The 6 point defects in crystals that contain gallium in the table were treated with PBEsol0 in VASP 6.6.1, and their maximum gap near the Fermi level and maximum atomic spin moment are given as calculated. All structures were first relaxed with PBE and then used for these calculations.

| crystal | crystal structure | defect | max. gap near the Fermi level (eV) | max. spin moment of an atom (μB) |
|---|---|---|---|---|
| GaAl3N4 | Pmc2_1 | Zn-doped, cell of 32 atoms | 3.53 | 0.29 |
| AlGaO3 | Cm | Ga vacancy (6-fold site), cell of 29 atoms | 3.33 | 0.68 |
| ScGaCu2O4 | P-3m1 | Cu vacancy, cell of 31 atoms | 1.78 | 0.24 |
| GaIn2N3 | P3m1 | In vacancy (site 3 of 4), cell of 35 atoms | 1.36 | 0.54 |
| La3Mg3Ga2Tl | P3 | La-on-Mg antisite, cell of 27 atoms | 1.23 | 0.17 |
| GaB3P4 | P-43m | P vacancy, cell of 31 atoms | 0.39 | 0.12 |

Ordered by maximum atomic spin moment, the crystals fall roughly into the same order of maximum gap near the Fermi level. One departure from this trend concerns the Ga vacancy in AlGaO3 and Zn-doped GaAl3N4. Although the maximum atomic spin moment of the Ga vacancy in AlGaO3 is larger (0.68 μB versus 0.29 μB), its maximum gap near the Fermi level is smaller (3.33 eV versus 3.53 eV). No crystal in the table exceeds the Ga vacancy in AlGaO3 in maximum atomic spin moment, at 0.68 μB, and none falls below the P vacancy in GaB3P4, at 0.12 μB.